### Maximum gap near the Fermi level, defect formation energy, outward shift of the neighbours and maximum shift of a host atom of selenium vacancies

The table below lists the maximum gap near the Fermi level, defect formation energy, outward shift of the neighbours and maximum shift of a host atom of 11 selenium vacancies, all calculated with r2SCAN in VASP.

| crystal | crystal structure | defect | max. gap near the Fermi level (eV) | defect formation energy (eV) | mean outward shift of neighbours (Å) | max. shift of a host atom (Å) |
|---|---|---|---|---|---|---|
| NaGaSe2 | I4/mcm | Se vacancy, cell of 31 atoms | 1.614 | 2.814 | -0.249 | 0.3 |
| Zn2TeSe | R3m | Se vacancy, cell of 27 atoms | 1.530 | 3.652 | -0.003 | 0.9 |
| Mg6TeSe3S2 | P3m1 | Se vacancy (site 3 of 3), cell of 47 atoms | 1.751 | 4.657 | -0.225 | 0.3 |
| Al2Se3 | Cc | Se vacancy (site 3 of 3), cell of 29 atoms | 2.465 | 2.765 | 0.090 | 1.2 |
| K2Se3 | Cmc2_1 | Se vacancy (5-fold site), cell of 29 atoms | 0.803 | -0.674 | -0.546 | 0.7 |
| Zn2SeS | R3m | Se vacancy (site 1 of 2), cell of 31 atoms | 1.856 | 3.820 | -0.147 | 0.7 |
| Sn4Se3S5 | R3m | Se vacancy, cell of 23 atoms | 0.234 | 1.681 | 0.053 | 0.6 |
| Cd6TeSe5 | Cm | Se vacancy (site 5 of 5), cell of 23 atoms | 1.111 | 3.118 | -0.240 | 1.2 |
| Ga2Se3 | Cc | Se vacancy (site 1 of 3), cell of 29 atoms | 1.726 | 2.738 | -0.151 | 0.7 |
| PbBi2Se4 | – | Se vacancy (3-fold site), sheet, cell of 27 atoms | 0.730 | 1.964 | -0.063 | 0.1 |
| BiSbSe3 | – | Se vacancy (next to 3 Bi and 3 Sb), sheet, cell of 34 atoms | 0.873 | 1.636 | -0.060 | 0.5 |

Of the crystals listed, the Se vacancy in Al2Se3 has the largest maximum gap near the Fermi level, 2.465 eV, and the Se vacancy in Sn4Se3S5 the smallest, 0.234 eV. If the crystals are compared in pairs, the one with the higher defect formation energy mostly has the larger maximum gap near the Fermi level too. The trend does not hold for the Se vacancy in Zn2TeSe and the Se vacancy in Al2Se3. With 3.652 eV, the Se vacancy in Zn2TeSe has the higher defect formation energy (against 2.765 eV for the Se vacancy in Al2Se3), but its maximum gap near the Fermi level is smaller: 1.530 eV against 2.465 eV. Each defect is neutral, and its energy is given for atoms exchanged with the pure elements.